Table of bulk modulus and maximum zone-centre phonon frequency without LO shift for crystals that contain lithium

With PET-MAD-S 1.6 in UPET, the bulk modulus and maximum zone-centre phonon frequency without LO shift were calculated for 11 crystals that contain lithium, and the table collects the results. Unlike the other columns, the mean atomic mass is fixed by the formula alone.

```
crystal	structure	bulk modulus (GPa)	max. phonon at Γ, no LO shift (cm⁻¹)	mean atomic mass (u)
Sr2LiInSb2	Pmn2_1	30.93	307.61	90.1
BaLiSb	P-6m2	30.01	332.39	88.7
Ca4Li2CdHg	R-3m	26.34	264.35	60.9
LiAg	CsCl type	42.13	318.98	57.4
CsLiTeO4	I-4	27.93	821.15	47.3
LiInS2	P3m1	37.25	409.79	46.5
Li2WSiO6	P4/m	181.42	905.03	32.2
LiBeAs	P6_3/mmc	54.32	616.82	30.3
Li2AlCuN2	Pmn2_1	122.08	778.45	22.1
Li4AsH	I4_1/a	27.43	939.82	17.3
NaLi2F3	P2/m	63.18	538.67	15.6
```

Where the maximum zone-centre phonon frequency without LO shift is higher, the mean atomic mass is mostly lower. A counterexample is Li2WSiO6, whose maximum zone-centre phonon frequency without LO shift of 905.03 cm⁻¹ is higher than the 538.67 cm⁻¹ of NaLi2F3, while its mean atomic mass, 32.2 u, is higher than the 15.6 u found for NaLi2F3.